Computed maximum gap near the Fermi level, change in volume per atom and distance to the site's neighbours, point defects in crystals that contain magnesium

The table below lists the maximum gap near the Fermi level, change in volume per atom and distance to the site's neighbours of 16 point defects in crystals that contain magnesium, which I calculated with PBEsol in the unnamed plane-wave code.

```json
[
  {"crystal": "Mg2ZnCdO4", "crystal structure": "P3m1", "defect": "25% Cl", "max. gap near the Fermi level (eV)": 0.3, "change in volume (%)": 19.733, "mean distance to neighbours (Å)": 2.5767},
  {"crystal": "Mg2InCuS4", "crystal structure": "I-42m", "defect": "Ag-doped, cell of 32 atoms", "max. gap near the Fermi level (eV)": 1.2, "change in volume (%)": 1.727, "mean distance to neighbours (Å)": 2.4902},
  {"crystal": "MgHgS2", "crystal structure": "Cm", "defect": "Ag-doped, cell of 32 atoms", "max. gap near the Fermi level (eV)": 0.9, "change in volume (%)": -0.064, "mean distance to neighbours (Å)": 2.4726},
  {"crystal": "MgZr2PbS6", "crystal structure": "Pmm2", "defect": "Ta-doped, cell of 30 atoms", "max. gap near the Fermi level (eV)": 1.2, "change in volume (%)": -1.095, "mean distance to neighbours (Å)": 2.4033},
  {"crystal": "Mg5ZnO6", "crystal structure": "Amm2", "defect": "Au-doped, cell of 48 atoms", "max. gap near the Fermi level (eV)": 0.8, "change in volume (%)": 1.648, "mean distance to neighbours (Å)": 2.2364},
  {"crystal": "Mg3ZnO4", "crystal structure": "Pmmm", "defect": "4.17% In", "max. gap near the Fermi level (eV)": 2.4, "change in volume (%)": 2.316, "mean distance to neighbours (Å)": 2.1872},
  {"crystal": "Mg2GeO4", "crystal structure": "spinel", "defect": "Se-doped, cell of 56 atoms", "max. gap near the Fermi level (eV)": 1.6, "change in volume (%)": 3.473, "mean distance to neighbours (Å)": 2.1871},
  {"crystal": "Mg2PN3", "crystal structure": "Cmc2_1", "defect": "As-doped, cell of 36 atoms", "max. gap near the Fermi level (eV)": 2.5, "change in volume (%)": 6.161, "mean distance to neighbours (Å)": 2.1668},
  {"crystal": "Mg4ZnO5", "crystal structure": "C2/m", "defect": "12.5% Li", "max. gap near the Fermi level (eV)": 3.8, "change in volume (%)": -1.061, "mean distance to neighbours (Å)": 2.1525},
  {"crystal": "MgCoGeO4", "crystal structure": "Imma", "defect": "Sn-doped, cell of 28 atoms", "max. gap near the Fermi level (eV)": 0.7, "change in volume (%)": 2.799, "mean distance to neighbours (Å)": 2.0716},
  {"crystal": "MgZnO2", "crystal structure": "Pmc2_1", "defect": "25% Ga", "max. gap near the Fermi level (eV)": 1.7, "change in volume (%)": 1.906, "mean distance to neighbours (Å)": 1.9095},
  {"crystal": "MgZnSi2O6", "crystal structure": "R3", "defect": "25% V", "max. gap near the Fermi level (eV)": 2.1, "change in volume (%)": 3.021, "mean distance to neighbours (Å)": 1.9072},
  {"crystal": "MgSiO3", "crystal structure": "Cmcm", "defect": "Ge-doped, cell of 30 atoms", "max. gap near the Fermi level (eV)": 4.3, "change in volume (%)": 2.108, "mean distance to neighbours (Å)": 1.8929},
  {"crystal": "MgZn3O4", "crystal structure": "Cm", "defect": "Ga-doped, −2.4% biaxial strain in the (11-20) plane, cell of 32 atoms", "max. gap near the Fermi level (eV)": 0.9, "change in volume (%)": 0.527, "mean distance to neighbours (Å)": 1.8824},
  {"crystal": "MgZn4CdO6", "crystal structure": "Cm", "defect": "Al-doped, cell of 24 atoms", "max. gap near the Fermi level (eV)": 0.7, "change in volume (%)": -0.222, "mean distance to neighbours (Å)": 1.8181},
  {"crystal": "MgZn5O6", "crystal structure": "Cm", "defect": "Al-doped, cell of 36 atoms", "max. gap near the Fermi level (eV)": 1.1, "change in volume (%)": -0.007, "mean distance to neighbours (Å)": 1.8012}
]
```

Set side by side, the distances to the site's neighbours and changes in volume per atom of these crystals show no clear pattern.